### The mean nearest-neighbour distance and density of crystals of space group P4/nmm

Calculated values of the mean nearest-neighbour distance and density are given below for 18 crystals of space group P4/nmm. They were obtained with r2SCAN, using the unnamed plane-wave code. Unlike the other quantities, the mean atomic mass follows from the formula and is not a calculated result.

```
crystal  mean nearest-neighbour distance (Å)  density (g/cm³)  mean atomic mass (u)
CaGaC                                 2.1249            3.842                    41
ZrGeSb                                2.8527            7.461                    95
AgPd                                  2.7968           11.128                   107
LiAlGe                                2.6136            3.234                    36
ZrIrP2                                2.5556            8.965                    86
Cu2Sb                                 2.5903            8.530                    83
CaMnPF                                2.3559            3.739                    36
NbSiAs                                2.6119            6.694                    65
LuO2                                  2.2757           10.706                    69
NaZnGe                                2.7354            4.431                    54
MgAu                                  2.7416            9.995                   111
TiGeSb                                2.7394            7.129                    81
TiNi                                  2.4805            6.577                    53
LiCuS                                 2.4077            3.946                    34
Nb2Pd                                 2.7513            9.512                    97
NaHgAs                                2.8883            6.898                   100
NbMo                                  2.7664            9.388                    94
ZrTiGe                                2.6470            6.343                    71
```

Crystals with a higher mean atomic mass tend to have a larger mean nearest-neighbour distance as well. Comparison of LuO2 with LiAlGe shows a departure from this pattern. The mean atomic mass of LuO2 is higher (69 u compared with 36 u), whereas its mean nearest-neighbour distance is smaller (2.2757 Å compared with 2.6136 Å). Of all entries, the mean nearest-neighbour distance of NaHgAs is the largest, with 2.8883 Å. The mean nearest-neighbour distance of CaGaC is the smallest, with 2.1249 Å.